### The maximum gap near the Fermi level and substitution energy of selenium-doped crystals

For each of 6 selenium-doped crystals, the table gives the maximum gap near the Fermi level and substitution energy, computed with LDA using the GPAW code.

```json
[
  {"crystal": "CsCl", "crystal structure": "CsCl type", "defect": "Se-doped, cell of 32 atoms", "max. gap near the Fermi level (eV)": 3.74, "substitution energy (eV)": 3.7},
  {"crystal": "GaP", "crystal structure": "zinc blende", "defect": "Se-doped, cell of 32 atoms", "max. gap near the Fermi level (eV)": 1.30, "substitution energy (eV)": 0.8},
  {"crystal": "ZnS", "crystal structure": "P6_3mc", "defect": "Se-doped, cell of 32 atoms", "max. gap near the Fermi level (eV)": 2.07, "substitution energy (eV)": 0.6},
  {"crystal": "IrSbS", "crystal structure": "Pmn2_1", "defect": "Se-doped, cell of 24 atoms", "max. gap near the Fermi level (eV)": 0.45, "substitution energy (eV)": 0.4},
  {"crystal": "Al2AsP", "crystal structure": "P-4m2", "defect": "Se-doped, cell of 32 atoms", "max. gap near the Fermi level (eV)": 1.01, "substitution energy (eV)": 0.2},
  {"crystal": "Al5AsP4", "crystal structure": "R3m", "defect": "Se-doped, cell of 40 atoms", "max. gap near the Fermi level (eV)": 1.27, "substitution energy (eV)": 0.1}
]
```

No crystal in the table has a maximum gap near the Fermi level above that of Se-doped CsCl, which comes to 3.74 eV, and none falls below that of Se-doped IrSbS, at 0.45 eV. A higher substitution energy tends to go with a larger maximum gap near the Fermi level in this table. The comparison of Se-doped IrSbS with Se-doped Al5AsP4 goes against the trend. With 0.4 eV to 0.1 eV, Se-doped IrSbS has the higher substitution energy, but with 0.45 eV to 1.27 eV, its maximum gap near the Fermi level is the smaller of the two.